**Table of elastic constant C11 and formation energy for a set of crystals of space group F-43m**

For this screening we calculated the elastic constant C11 and formation energy of 13 crystals of space group F-43m using PET-MAD-S 1.6 as implemented in UPET, and the results are collected in the table.

```
crystal      C11 (GPa)  formation energy (eV/atom)
CsRbInCuCl6       34.1                     -1.6256
CsRbInAgI6        44.7                     -1.1674
Li2AuGe           86.7                     -0.4886
LuYCuOs          145.6                     -0.3210
Sc2AuSn           41.3                     -0.2463
TiAgPdSi         157.6                     -0.2355
AlCu2Au          133.6                     -0.2105
TiCu4Ru          298.8                     -0.0848
AlCu2Ag          129.0                     -0.0545
MgCdAuSn          32.6                     -0.0429
Mg2TlCd           20.6                      0.0605
AgAu2Pt          109.6                      0.0628
Cu2AuBi           84.7                      0.3087
```

Across this set, knowing the formation energy of a crystal says little about its elastic constant C11.